### Band gap, formation energy and mean nearest-neighbour distance for a set of crystals of space group R3m that contain oxygen

The following values of band gap, formation energy and mean nearest-neighbour distance were computed for 19 crystals of space group R3m that contain oxygen. All calculations were performed with r2SCAN in the unnamed plane-wave code.

```
crystal	band gap (eV)	formation energy (eV/atom)	mean nearest-neighbour distance (Å)
BaSrZr2O6	3.8	-3.5699	2.24
HgO	0.0	-0.2356	2.22
ZrHf2SnO8	3.4	-3.1753	2.19
BaTa3O6	0.0	-2.3725	2.12
ZrHf2GeO8	2.8	-3.0183	2.11
ZrNbSn2O6	0.0	-2.3134	2.07
ZnSnO2	0.0	-1.2185	2.06
ZnGaIn3CdO8	1.8	-1.7475	2.06
LiTiO2	0.0	-2.7630	2.05
ZrHf2SiO8	2.9	-3.1694	2.04
MgGaInO4	2.8	-2.2518	1.98
ZnAlTlO4	1.4	-1.8733	1.96
Zn3AlInO6	1.9	-2.0515	1.95
Mg3AlGaO6	3.8	-2.6986	1.94
TiZnCO	0.2	-0.9527	1.91
Mg3CdSiSnO8	2.6	-2.4200	1.88
Mg3ZnSiSnO8	3.0	-2.5061	1.87
Al2O3	5.1	-3.2041	1.86
Si3GeO8	5.5	-2.6417	1.61
```

The band gap and the formation energy are seen to move in opposite directions in most cases, so that crystals with a larger band gap tend to show a lower formation energy. The trend does not hold for MgGaInO4 and LiTiO2: although MgGaInO4 has the larger band gap of the two (2.8 eV against 0.0 eV), its formation energy of −2.2518 eV/atom is higher than the −2.7630 eV/atom of LiTiO2.

The same is observed for ZnGaIn3CdO8 relative to BaTa3O6: with 1.8 eV against 0.0 eV, the band gap of ZnGaIn3CdO8 is larger, and yet its formation energy is higher, at −1.7475 eV/atom compared with −2.3725 eV/atom. If one element is taken down its group as in ZrHf2SiO8 2.9 eV, ZrHf2GeO8 2.8 eV, ZrHf2SnO8 3.4 eV, the band gap is found to go up and down rather than in a single direction. Whether all of these crystals can actually be made is not shown by calculations of this kind, and some exist only on paper.